Computed formation energies, crystals of space group P2_1/m that contain sulfur

Calculated formation energies for 16 crystals of space group P2_1/m that contain sulfur are tabulated here. Method: PBEsol, program: GPAW. The atomic mass column is taken from the formula and was not calculated.

| crystal | mean atomic mass (u) | formation energy (eV/atom) |
|---|---|---|
| AgAsSeS | 73 | -0.09 |
| AgSbSeS | 85 | -0.18 |
| AgBiSeS | 107 | -0.26 |
| SbSI | 94 | -0.44 |
| InBiS3 | 84 | -0.49 |
| GaBiS3 | 75 | -0.50 |
| MoGeS3 | 53 | -0.56 |
| In6S7 | 70 | -0.57 |
| TaVS5 | 56 | -0.59 |
| MgCd3S4 | 61 | -0.78 |
| KHS | 24 | -0.80 |
| Al6S7 | 30 | -0.88 |
| TiMoS3 | 48 | -1.21 |
| HfMoS3 | 74 | -1.25 |
| ZrTiS4 | 45 | -1.43 |
| SrSO3 | 34 | -2.26 |

Where the formation energy is higher, the mean atomic mass is higher in most cases. The comparison between MoGeS3 and HfMoS3 breaks the pattern. The formation energy is -0.56 eV/atom for MoGeS3 and -1.25 eV/atom for HfMoS3, but the mean atomic mass of MoGeS3, 53 u, is lower than the 74 u found for HfMoS3. AgAsSeS against SbSI breaks the tendency too. The formation energy of AgAsSeS is higher (-0.09 eV/atom vs. -0.44 eV/atom), but its mean atomic mass, 73 u, is lower than the 94 u of SbSI. The formation energy ranges from -2.26 eV/atom for SrSO3 to -0.09 eV/atom for AgAsSeS. Mean formation energy: -0.18 eV/atom for the 3 crystals that contain selenium, -0.90 eV/atom for the rest.